Calculations with PET-MAD-S 1.6 in UPET provide the mean nearest-neighbour distance, Poisson's ratio and Debye temperature of 12 crystals that contain gallium, which are set out in the table below.

```
crystal	structure	mean nearest-neighbour distance (Å)	Poisson's ratio	elastic Debye temperature (K)
AlGaS3	Cm	2.29	0.294	412
AlGa2InSb3P	P1	2.55	0.271	257
AlGaInAs3	Cm	2.48	0.267	303
LiLaGa3	I-4m2	2.68	0.241	315
GaIn3N4	P-43m	2.04	0.310	424
Al3GaSb3As	Pm	2.57	0.266	287
Y4AlGa3N8	P-4	2.04	0.325	456
GaCuSeS	P3m1	2.30	0.334	280
Al2GaAs3	I-4m2	2.46	0.251	358
Y6ZnGaC2	Fm-3m	2.63	0.226	391
Al2GaPN2	Cm	1.99	0.259	670
Th3Al2GaRh3	Amm2	2.78	0.341	240
```

Looking across the table, the Debye temperature is mostly lower where the mean nearest-neighbour distance is larger, even if this does not hold for every pair of crystals. The comparison between Y6ZnGaC2 and GaCuSeS does not fit this picture. The mean nearest-neighbour distance of Y6ZnGaC2 is 2.63 Å, larger than the 2.30 Å of GaCuSeS, but the Debye temperature of Y6ZnGaC2 is higher, at 391 K compared with 280 K. The largest mean nearest-neighbour distance in the table is found for Th3Al2GaRh3, namely 2.78 Å, and the smallest for Al2GaPN2, namely 1.99 Å.